For each of 11 crystals of three elements, the table lists the degree of spin polarisation near the Fermi level, density of states near the Fermi level and maximum atomic spin moment. These are computed values, obtained with SCAN as implemented in VASP. We took the crystal structures from an earlier relaxation with PBEsol.

```json
[
  {"crystal": "Ce2BiO2 (I4/mmm)", "degree of spin polarisation (%)": 73.54, "DOS within 0.2 eV of the Fermi level (states/eV per atom)": 1.000, "max. spin moment of an atom (μB)": 0.695},
  {"crystal": "CoNiPt2 (R-3m)", "degree of spin polarisation (%)": 66.91, "DOS within 0.2 eV of the Fermi level (states/eV per atom)": 0.976, "max. spin moment of an atom (μB)": 2.044},
  {"crystal": "NaRu3Si2 (P6/mmm)", "degree of spin polarisation (%)": 23.91, "DOS within 0.2 eV of the Fermi level (states/eV per atom)": 0.720, "max. spin moment of an atom (μB)": 0.741},
  {"crystal": "Fe2AsCl (R3m)", "degree of spin polarisation (%)": 58.50, "DOS within 0.2 eV of the Fermi level (states/eV per atom)": 0.709, "max. spin moment of an atom (μB)": 3.086},
  {"crystal": "MnCoSi (P6_3/mmc)", "degree of spin polarisation (%)": 29.05, "DOS within 0.2 eV of the Fermi level (states/eV per atom)": 0.605, "max. spin moment of an atom (μB)": 2.913},
  {"crystal": "Co3Pd3Sb2 (P4mm)", "degree of spin polarisation (%)": 15.52, "DOS within 0.2 eV of the Fermi level (states/eV per atom)": 0.588, "max. spin moment of an atom (μB)": 1.839},
  {"crystal": "CrWSe6 (P4/mmm)", "degree of spin polarisation (%)": 12.79, "DOS within 0.2 eV of the Fermi level (states/eV per atom)": 0.584, "max. spin moment of an atom (μB)": 2.551},
  {"crystal": "Fe6CoPd (Amm2)", "degree of spin polarisation (%)": 31.61, "DOS within 0.2 eV of the Fermi level (states/eV per atom)": 0.392, "max. spin moment of an atom (μB)": 2.944},
  {"crystal": "MnAlGe (P4/nmm)", "degree of spin polarisation (%)": 25.78, "DOS within 0.2 eV of the Fermi level (states/eV per atom)": 0.343, "max. spin moment of an atom (μB)": 2.247},
  {"crystal": "Zr3CrN4 (Pm-3m)", "degree of spin polarisation (%)": 16.78, "DOS within 0.2 eV of the Fermi level (states/eV per atom)": 0.309, "max. spin moment of an atom (μB)": 3.280},
  {"crystal": "Sr2Mn2O5 (P4/mmm)", "degree of spin polarisation (%)": 44.90, "DOS within 0.2 eV of the Fermi level (states/eV per atom)": 0.113, "max. spin moment of an atom (μB)": 3.298}
]
```

No crystal in the table exceeds the density of states near the Fermi level of Ce2BiO2, which is 1.000 states/eV per atom, and none falls below that of Sr2Mn2O5, which is 0.113 states/eV per atom. On the whole, a larger maximum atomic spin moment goes together with a lower density of states near the Fermi level in this table. One exception is Fe2AsCl. Its maximum atomic spin moment is larger than that of MnAlGe (3.086 μB against 2.247 μB), and still its density of states near the Fermi level, at 0.709 states/eV per atom, is higher than that of MnAlGe, at 0.343 states/eV per atom. The mean density of states near the Fermi level is 0.354 states/eV per atom for the 3 crystals that contain manganese and 0.660 states/eV per atom for all others.